Crystals of space group P3m1 that contain sulfur: elastic constant C33 and formation energy

Below are the elastic constant C33 and formation energy of 19 crystals of space group P3m1 that contain sulfur. All values come from PET-MAD-S 1.6 calculations run in UPET.

| crystal | C33 (GPa) | formation energy (eV/atom) |
|---|---|---|
| SnPbSeS | 24.0 | -0.50 |
| BaHfS3 | 78.7 | -1.83 |
| MgZn2SeS2 | 117.2 | -1.17 |
| Mg2Hg4Te3S3 | 81.4 | -0.61 |
| ZnCdSeS | 108.6 | -0.85 |
| Zn2Cd2SeS3 | 118.0 | -0.87 |
| In2CS | 123.2 | 0.09 |
| Cd6TeSe3S2 | 78.2 | -0.74 |
| LiInS2 | 53.1 | -1.07 |
| LiGaS2 | 65.5 | -1.09 |
| Zn2Hg2SeS3 | 112.3 | -0.56 |
| Hg4TeSeS2 | 81.3 | -0.20 |
| Cd3HgTe2SeS | 73.9 | -0.55 |
| MgZn2CdS4 | 118.8 | -1.11 |
| MgCu5Se3S3 | 117.8 | -0.44 |
| LiAlS2 | 62.7 | -1.34 |
| MgZn5Te5S | 95.1 | -0.69 |
| Zn6TeSe2S3 | 126.3 | -0.86 |
| Hg4TeSe2S | 76.8 | -0.22 |

Sorting the crystals by elastic constant C33 reveals no clear pattern in the formation energy.